## Calculated defect formation energy and gap between filled and empty levels for point defects in crystals that contain hafnium

Let's start with the table. It has 13 point defects in crystals that contain hafnium, and the defect formation energy and gap between filled and empty levels for each come from calculations with PBEsol in Quantum ESPRESSO.

| crystal | crystal structure | defect | defect formation energy (eV) | gap between filled and empty levels (eV) |
|---|---|---|---|---|
| Zr2HfTiO8 | I-4 | Hf-on-Zr antisite (4-fold site), cell of 24 atoms | -0.2 | 3.403 |
| ZrHfSe4 | – | Hf-on-Zr antisite, sheet, cell of 24 atoms | 0.0 | 0.424 |
| HfTiSi2O8 | I-4m2 | Ti-on-Si antisite (site 1 of 2), cell of 36 atoms | 0.1 | 2.627 |
| ZrHf3O8 | P-4m2 | Zr-on-Hf antisite (site 1 of 2), cell of 48 atoms | 0.3 | 4.329 |
| HfSi2N4 | R3m | Si-on-Hf antisite (4-fold site), cell of 28 atoms | 0.9 | 2.139 |
| HfC | zinc blende | C interstitial, cell of 33 atoms | 1.1 | 0.000 |
| HfNb2O6 | P4_2/mnm | Nb vacancy, cell of 35 atoms | 2.0 | 0.000 |
| HfO2 | P4_2/nmc | Li interstitial, cell of 25 atoms | 2.3 | 0.000 |
| Hf3Ge3N8 | R3 | N vacancy (next to 1 Ge and 2 Hf), cell of 27 atoms | 2.7 | 0.079 |
| ZrHfO4 | Pc | Cu interstitial, cell of 25 atoms | 4.4 | 0.000 |
| ZrHf2TiO8 | Cmmm | O vacancy (next to 2 Hf and 1 Ti), cell of 23 atoms | 6.7 | 0.211 |
| HfTiO4 | P2_12_12 | Ti vacancy, cell of 23 atoms | 15.9 | 0.000 |
| Zr3HfO8 | Pmm2 | Zr vacancy (site 1 of 2), cell of 23 atoms | 17.0 | 0.000 |

There's a tendency here in the other direction. Where the defect formation energy is higher, the gap between filled and empty levels is usually smaller. If you compare the O vacancy in ZrHf2TiO8 with the C interstitial in HfC, it goes against the trend. The O vacancy in ZrHf2TiO8 has the higher defect formation energy (6.7 eV against 1.1 eV), and still its gap between filled and empty levels (0.211 eV) is larger than that of the C interstitial in HfC (0.000 eV). These are neutral defects. Their energies are given for exchanging atoms with the pure elements.